The table lists the band gaps of 9 crystals that contain zinc, calculated with WC in Quantum ESPRESSO 7.5. All structures used here had previously been relaxed with HSE06. The mean atomic mass given in the table is obtained from the formula, not from the calculations.

```
crystal	band gap (eV)	mean atomic mass (u)
TiZn2SnO6 (R3)	2.75	39.33
HfTiZn2O6 (R3)	3.12	45.31
TiZn2PbO6 (R3)	1.78	48.18
ZnCuAgSiS4 (I-4)	1.01	49.14
Zn2InCuS4 (I-42m)	0.66	54.67
ZnAg2SnS4 (I-4)	0.46	66.01
Ba3ZnN2O (P4/mmm)	0.42	74.48
ZnAlSbTe (R3m)	1.03	85.43
Zn3In3As2PTe3 (Cm)	0.18	92.02
```

There is a tendency for the band gap to be smaller in crystals whose mean atomic mass is higher. ZnAlSbTe has a higher mean atomic mass than Zn2InCuS4 (85.43 u against 54.67 u), but its band gap is larger (1.03 eV against 0.66 eV). The largest band gap in the table is that of HfTiZn2O6, 3.12 eV, and the smallest is that of Zn3In3As2PTe3, 0.18 eV. The 3 crystals that contain titanium have a mean band gap of 2.55 eV. For the others, the mean is 0.63 eV.